The table below lists the effective hole mass, effective electron mass and volume per atom of 10 crystals of space group P2_1/c, as calculated with r2SCAN+D3(BJ) in VASP 6.6.1.

```
crystal  hole mass (mₑ)  electron mass (mₑ)  volume per atom (Å³)
ZnSnN2              0.2                0.08                 14.02
GeSeS               0.5                0.64                 25.93
P2Se3               1.1                0.97                 25.19
As2S3               1.1                1.05                 23.51
AsS                 1.2                0.83                 24.92
SiS2                1.5                0.56                 22.72
C5Br4               1.8                1.66                 21.29
SiBr4               2.5                0.73                 33.42
H3CCl               2.7                1.59                 12.05
BiBr3               2.8                0.67                 35.69
```

No clear relation between the volume per atom and the effective electron mass is evident in this table. Within this set, the largest volume per atom belongs to BiBr3 (35.69 Å³), while the smallest volume per atom is found for H3CCl (12.05 Å³). Of the crystals in the table, 3 contain bromine. Their mean volume per atom is 30.13 Å³, while that of the remaining crystals is 21.19 Å³.